Computed degree of spin polarisation near the Fermi level and formation energy of selected crystals that contain platinum

VASP 6.6.1 calculations at the AM05 level gave the degree of spin polarisation near the Fermi level and formation energy of 19 crystals that contain platinum shown in the table.

```json
[
  {"crystal": "Co2Ni5Pt", "structure": "P4/mmm", "degree of spin polarisation (%)": 75, "formation energy (eV/atom)": -0.0124},
  {"crystal": "MnAgPtGe", "structure": "F-43m", "degree of spin polarisation (%)": 2, "formation energy (eV/atom)": -0.0466},
  {"crystal": "MnFeNiPt", "structure": "Pmmm", "degree of spin polarisation (%)": 25, "formation energy (eV/atom)": -0.0988},
  {"crystal": "Mn2Pd5Pt", "structure": "P4/mmm", "degree of spin polarisation (%)": 3, "formation energy (eV/atom)": -0.2039},
  {"crystal": "FeCo3Ni3Pt", "structure": "P4mm", "degree of spin polarisation (%)": 60, "formation energy (eV/atom)": -0.0404},
  {"crystal": "MnNiPdPt", "structure": "Pmmm", "degree of spin polarisation (%)": 9, "formation energy (eV/atom)": -0.2000},
  {"crystal": "AlCoAgPt", "structure": "F-43m", "degree of spin polarisation (%)": 42, "formation energy (eV/atom)": -0.1930},
  {"crystal": "MnCoNiPt", "structure": "Pmmm", "degree of spin polarisation (%)": 31, "formation energy (eV/atom)": -0.1239},
  {"crystal": "CoNiPtRu3", "structure": "P4mm", "degree of spin polarisation (%)": 3, "formation energy (eV/atom)": 0.1475},
  {"crystal": "MnFe2CoPt2", "structure": "P4/mmm", "degree of spin polarisation (%)": 44, "formation energy (eV/atom)": -0.1277},
  {"crystal": "MnFe2NiPt2", "structure": "P4/mmm", "degree of spin polarisation (%)": 39, "formation energy (eV/atom)": -0.1144},
  {"crystal": "PtReSb", "structure": "half-Heusler", "degree of spin polarisation (%)": 9, "formation energy (eV/atom)": 0.8030},
  {"crystal": "Fe2Ni5Pt", "structure": "P4/mmm", "degree of spin polarisation (%)": 61, "formation energy (eV/atom)": -0.1081},
  {"crystal": "MnFe2PdPt2", "structure": "P4/mmm", "degree of spin polarisation (%)": 34, "formation energy (eV/atom)": -0.1462},
  {"crystal": "Mn3CoNiPt", "structure": "P4mm", "degree of spin polarisation (%)": 19, "formation energy (eV/atom)": -0.0315},
  {"crystal": "MnPt3", "structure": "Cu3Au type", "degree of spin polarisation (%)": 30, "formation energy (eV/atom)": -0.3037},
  {"crystal": "MnPtSb", "structure": "half-Heusler", "degree of spin polarisation (%)": 84, "formation energy (eV/atom)": -0.2833},
  {"crystal": "CoNiCu3Pt", "structure": "P4mm", "degree of spin polarisation (%)": 59, "formation energy (eV/atom)": 0.0785},
  {"crystal": "Fe3CoNiPt", "structure": "P4mm", "degree of spin polarisation (%)": 65, "formation energy (eV/atom)": -0.0412}
]
```

The degree of spin polarisation near the Fermi level is highest for MnPtSb (84 %) and lowest for MnAgPtGe (2 %). A clear trend of the degree of spin polarisation near the Fermi level with the formation energy is not found for these crystals. For the 3 crystals that contain palladium, the mean degree of spin polarisation near the Fermi level is 15 %. The rest have a mean of 40 %.